All minimum direct gap and mean nearest-neighbour distance values in the following table come from PBE calculations in GPAW. The table covers 11 films with (010) faces.

| crystal | crystal structure | film | minimum direct gap (eV) | mean nearest-neighbour distance (Å) |
|---|---|---|---|---|
| BaCl2(010) | Pnma | 7.1 Å | 5.222 | 3.0323 |
| CsPbBr3(010) | Pnma | 4.7 Å | 3.735 | 2.9637 |
| BiSeI(010) | Pnma | 8.4 Å | 1.966 | 2.8018 |
| Sn2Sb2Se5(010) | Cm | 11.8 Å | 0.946 | 2.6682 |
| GeSnTeS(010) | Cm | 6.3 Å | 0.924 | 2.6002 |
| LiInSe2(010) | Pna2_1 | 8.6 Å | 1.845 | 2.5400 |
| Ga3InAs4(010) | Cm | 6.2 Å | 0.937 | 2.5024 |
| Ag2GeS3(010) | Cmc2_1 | 3.5 Å | 1.443 | 2.2725 |
| YScInN3(010) | Imm2 | 4.7 Å | 1.533 | 2.2535 |
| YF3(010) | Pnma | 3.5 Å | 6.846 | 2.1980 |
| TiO2(010) | Pnma | 9.4 Å | 3.053 | 1.8330 |

No crystal in the table has a mean nearest-neighbour distance above that of BaCl2(010) (3.0323 Å) or below that of TiO2(010) (1.8330 Å). Among these crystals, knowing the mean nearest-neighbour distance tells me little about the minimum direct gap.